Each row gives one of 7 crystals of space group Fmm2 that contain arsenic, with the lattice parameter b, mean nearest-neighbour distance, lattice parameter c and density calculated with SevenNet-l3i5 in SevenNet.

| crystal | b (Å) | mean nearest-neighbour distance (Å) | c (Å) | density (g/cm³) |
|---|---|---|---|---|
| Li2In2Sn2Sb3As | 11.1379 | 2.787 | 12.4846 | 4.961 |
| Li2Hg2Sn2Sb3As | 10.5885 | 2.785 | 12.1485 | 6.174 |
| Ni8BiSbAs6 | 10.1969 | 2.450 | 13.1539 | 8.329 |
| Li2Au2Sn2Sb3As | 9.8288 | 2.685 | 11.5852 | 6.727 |
| Li2Ag2Sn2Sb3As | 9.3307 | 2.701 | 12.6021 | 5.509 |
| Al2In2AsP3 | 8.1739 | 2.457 | 11.6543 | 3.862 |
| Al2Ga2As3P | 8.0309 | 2.421 | 11.3247 | 4.075 |

Of the crystals listed, Li2In2Sn2Sb3As has the largest lattice parameter b, at 11.1379 Å, and Al2Ga2As3P the smallest, at 8.0309 Å. The mean nearest-neighbour distance and the lattice parameter b mostly rise together across the table. Compared with Ni8BiSbAs6, Li2Ag2Sn2Sb3As has the larger mean nearest-neighbour distance (2.701 Å against 2.450 Å) and still the smaller lattice parameter b (9.3307 Å against 10.1969 Å). A mean lattice parameter b of 10.2215 Å holds for the 4 crystals that contain tin, and one of 8.8006 Å for the others.